Tabulated electron affinity and minimum direct gap for films that contain germanium

The table that follows gives calculated values of electron affinity and minimum direct gap for 6 films that contain germanium. All calculations were run in SIESTA 5.4.2 with PW91. Before these calculations, all structures were relaxed with PBE.

```
crystal          crystal structure             film  electron affinity (eV)  minimum direct gap (eV)
SiGe2(100)                  Pmn2_1  4.0 Å, H-capped                    2.89                     2.24
HfGeO4(100)                   Cmmm            6.6 Å                    6.51                     1.46
SiGe(110)              zinc blende  9.9 Å, H-capped                    3.37                     1.19
Si4GeSn(010)                  Imm2  6.1 Å, H-capped                    3.52                     1.13
Ge2SnTe2Se(010)                 Cm            8.5 Å                    3.93                     0.88
Ba6SiGeI4(010)                Fdd2            7.1 Å                    1.20                     0.81
```

Across these crystals, electron affinity and minimum direct gap appear to vary independently of one another. The minimum direct gap ranges from 0.81 eV for Ba6SiGeI4(010) to 2.24 eV for SiGe2(100).